Calculated with rSCAN in VASP 6.6.1: volume per atom and lattice parameter c for 7 crystals of the WC type.

| crystal | volume per atom (Å³) | c (Å) |
|---|---|---|
| VN | 8.507 | 2.637 |
| WC | 10.430 | 2.839 |
| MoN | 10.072 | 2.841 |
| TaN | 10.780 | 2.886 |
| InN | 13.068 | 2.916 |
| NiCu | 10.865 | 4.107 |
| IrMo | 14.803 | 4.455 |

Volume per atom is largest for IrMo (14.803 Å³) and smallest for VN (8.507 Å³). Lattice parameter c tends to be larger where volume per atom is larger. One exception: the volume per atom of WC is larger than that of MoN, 10.430 Å³ against 10.072 Å³, yet its lattice parameter c, 2.839 Å, is smaller than 2.841 Å.